For 12 films that contain aluminium, we calculated the work function and density of states near the Fermi level with HSE06, using the unnamed plane-wave code. The results are given below. All structures used here were relaxed beforehand with r2SCAN.

| crystal | crystal structure | film | work function (eV) | DOS within 0.2 eV of the Fermi level (states/eV per atom) |
|---|---|---|---|---|
| AlCu3Pt4(100) | I4/mmm | 5.9 Å | 5.0 | 0.2 |
| Al3Ru4Mo(100) | I4/mmm | 6.4 Å | 4.8 | 0.5 |
| Mn2Al(110) | I4/mmm | 9.7 Å | 4.8 | 0.3 |
| AlPd8(001) | I4/mmm | 3.9 Å | 4.8 | 0.6 |
| Al4GaCo5(110) | P4/mmm | 8.0 Å | 4.7 | 0.3 |
| AlPd(110) | P2_13 | 6.9 Å | 4.6 | 0.3 |
| CrAl(110) | P4/nmm | 12.6 Å | 4.6 | 0.4 |
| AlAg8(100) | I4/mmm | 8.5 Å | 4.1 | 0.3 |
| Al3CuRu2(101) | P4/mmm | 11.4 Å | 3.9 | 0.3 |
| Al3Fe4(101) | I4/mmm | 8.7 Å | 3.8 | 0.3 |
| Sc2AlSi2(100) | P4/mbm | 19.6 Å | 3.6 | 0.3 |
| LaAlSi2(11-20) | P-3m1 | 10.4 Å | 3.6 | 0.3 |

In this table, the work function and the density of states near the Fermi level vary largely independently of each other.